# Crystals of space group P6_3/mmc compared by elastic constant C11, Debye temperature and volume per atom

The table lists the elastic constant C11, Debye temperature and volume per atom of 7 crystals of space group P6_3/mmc, calculated with r2SCAN in VASP 6.6.1. The formula alone fixes the mean atomic mass, so it is not a calculated result.

| crystal | C11 (GPa) | elastic Debye temperature (K) | volume per atom (Å³) | mean atomic mass (u) |
|---|---|---|---|---|
| Ti3AlC2 | 377.5 | 803.4 | 12.695 | 32.4 |
| MoN2 | 545.8 | 853.7 | 9.468 | 41.3 |
| SrGa2P2 | 142.2 | 411.4 | 22.389 | 57.8 |
| KTaO2 | 351.1 | 501.4 | 12.597 | 63.0 |
| Hf3AlC2 | 366.9 | 466.3 | 15.185 | 97.7 |
| Pd | 220.9 | 201.5 | 15.004 | 106.4 |
| CsHgSb | 56.1 | 138.6 | 40.835 | 151.8 |

A higher Debye temperature tends to go with a higher elastic constant C11. Compare SrGa2P2 with Pd: SrGa2P2 has the higher Debye temperature (411.4 K versus 201.5 K) but the lower elastic constant C11 (142.2 GPa versus 220.9 GPa).